### Degree of spin polarisation near the Fermi level and density of elemental crystals

The values in the following table are the degree of spin polarisation near the Fermi level and density of 9 elemental crystals. I obtained them from SCAN calculations carried out in VASP 6.6.1.

| crystal | structure | degree of spin polarisation (%) | density (g/cm³) |
|---|---|---|---|
| Co | bcc | 69 | 9.0 |
| Fe | bcc | 66 | 8.1 |
| Co | hcp | 69 | 9.4 |
| Mn | bcc | 65 | 8.7 |
| Ni | hcp | 74 | 9.4 |
| Ni | bcc | 69 | 9.3 |
| Co | fcc | 57 | 9.1 |
| Fe | fcc | 69 | 9.4 |
| Ni | fcc | 76 | 9.4 |

No crystal here exceeds the degree of spin polarisation near the Fermi level of Ni (fcc), which is 76 %, and none falls below that of Co (fcc), which is 57 %. I see a general tendency for the density to be higher in crystals whose degree of spin polarisation near the Fermi level is higher. The density of Fe (bcc) is lower than that of Co (fcc) (8.1 g/cm³ against 9.1 g/cm³), even though Fe (bcc) has the higher degree of spin polarisation near the Fermi level (66 % against 57 %). Taking only the 3 crystals that contain nickel, I get a mean degree of spin polarisation near the Fermi level of 73 %. For the rest the mean is 66 %.